Calculations with r2SCAN in GPAW 26.7.0 provide the defect formation energy and maximum gap near the Fermi level of the 10 silicon vacancies gathered in the table below.

```
crystal       crystal structure                                        defect  defect formation energy (eV)  max. gap near the Fermi level (eV)
Si11Sn                       Cm  Si vacancy (site 11 of 11), cell of 35 atoms                          1.45                               0.465
SiSnC2                    P-4m2                  Si vacancy, cell of 31 atoms                          7.31                               0.475
SiB3                       Imma    Si vacancy (site 2 of 2), cell of 31 atoms                          2.92                               0.676
Si7SnC8                      Pm    Si vacancy (site 4 of 7), cell of 31 atoms                          7.07                               1.329
HfSi2Ge2SnN8                 P1    Si vacancy (site 2 of 2), cell of 27 atoms                          9.08                               0.640
Si8Ge7C                      C2    Si vacancy (site 3 of 4), cell of 31 atoms                          2.86                               0.239
SiGeO4                     Cmmm                  Si vacancy, cell of 23 atoms                         15.03                               3.754
Si5GeN8                      Pm    Si vacancy (site 3 of 5), cell of 27 atoms                         11.87                               2.916
Si6GeC5                    P31m    Si vacancy (site 1 of 3), cell of 35 atoms                          2.95                               0.936
SiC                        P3m1    Si vacancy (site 1 of 5), cell of 39 atoms                          6.59                               0.770
```

Comparing the defect formation energy with the maximum gap near the Fermi level, one finds that the two mostly rise together, a higher defect formation energy going with a larger maximum gap near the Fermi level in most of the table. Compare the Si vacancy in SiSnC2 and the Si vacancy in Si6GeC5. Although the defect formation energy of the Si vacancy in SiSnC2 is higher (7.31 eV against 2.95 eV), its maximum gap near the Fermi level (0.475 eV) is smaller than the 0.936 eV of the Si vacancy in Si6GeC5. The defect energies assume neutral defects and atoms exchanged with the pure elements.